The band gap, density and mean nearest-neighbour distance given below for 20 crystals of space group P6_222 were obtained from PBEsol calculations performed with VASP. The mean atomic mass requires no calculation, being determined by the composition of each crystal.

| crystal | mean atomic mass (u) | band gap (eV) | density (g/cm³) | mean nearest-neighbour distance (Å) |
|---|---|---|---|---|
| MoGe2 | 80.4 | 0.0 | 8.99 | 2.639 |
| TaSi2 | 79.0 | 0.0 | 9.16 | 2.566 |
| TaAl2 | 78.3 | 0.0 | 7.89 | 2.706 |
| Mg2Pd | 51.7 | 0.0 | 4.60 | 2.726 |
| SnO2 | 50.2 | 1.9 | 3.68 | 1.934 |
| GeS2 | 45.6 | 1.0 | 2.64 | 2.238 |
| LuPO4 | 45.0 | 5.3 | 5.48 | 1.659 |
| MoC2 | 40.0 | 0.0 | 7.77 | 2.124 |
| NdPO4 | 39.9 | 0.4 | 4.36 | 1.686 |
| CaTeO4 | 38.6 | 2.4 | 3.50 | 1.919 |
| Mg2Cu | 37.4 | 0.0 | 3.52 | 2.673 |
| Mg2Co | 35.8 | 0.0 | 3.58 | 2.612 |
| ZnF2 | 34.5 | 4.1 | 2.54 | 1.900 |
| YPO4 | 30.6 | 5.5 | 3.62 | 1.667 |
| Al2Si | 27.3 | 0.0 | 2.92 | 2.723 |
| CrC2 | 25.3 | 0.0 | 6.04 | 1.978 |
| CaSO4 | 22.7 | 5.8 | 2.57 | 1.632 |
| MgF2 | 20.8 | 6.5 | 1.57 | 1.866 |
| SiO2 | 20.0 | 5.5 | 2.40 | 1.617 |
| BeF2 | 15.7 | 8.1 | 2.12 | 1.551 |

In most cases, a crystal whose band gap is larger has a mean nearest-neighbour distance that is smaller. A comparison of CaTeO4 and NdPO4 runs against this tendency. CaTeO4 has the larger band gap of the two (2.4 eV against 0.4 eV), while its mean nearest-neighbour distance (1.919 Å) is larger than that of NdPO4 (1.686 Å). Mg2Pd shows the largest mean nearest-neighbour distance of all entries, 2.726 Å. At the other end of the range lies BeF2, with 1.551 Å.